For 13 crystals that contain phosphorus, the band gap, bulk modulus and shear modulus were calculated in the unnamed code with rVV10, and the table collects the results.

```
crystal    structure  band gap (eV)  bulk modulus (GPa)  shear modulus (GPa)
AlBP2          P-4m2           0.87              107.91                 76.5
TiInP2        P4/mmm           0.00               91.17                 48.5
YInP2         P4/mmm           0.00               74.17                 37.8
AlInP2         P-4m2           1.39               69.84                 37.7
BP             P-6m2           0.70               68.28                 43.9
BP               R3m           0.84               67.63                 43.8
P2Te3           C2/m           0.00               39.01                 23.8
AsPTe3          P2/m           0.00               38.16                 21.9
GeP             C2/m           0.38               37.78                 27.6
SiP             C2/m           0.92               37.31                 25.6
As3PTe6           Pm           0.00               31.32                 18.7
PTeI            P3m1           0.71               30.32                 17.4
PTeH2C8F3        P-1           1.03               14.26                  6.4
```

We saw no clear link between the band gap and the bulk modulus of these crystals. With almost equal band gap (0.70 eV for BP (P-6m2), 0.71 eV for PTeI), the two differed clearly in bulk modulus, at 68.28 GPa and 30.32 GPa.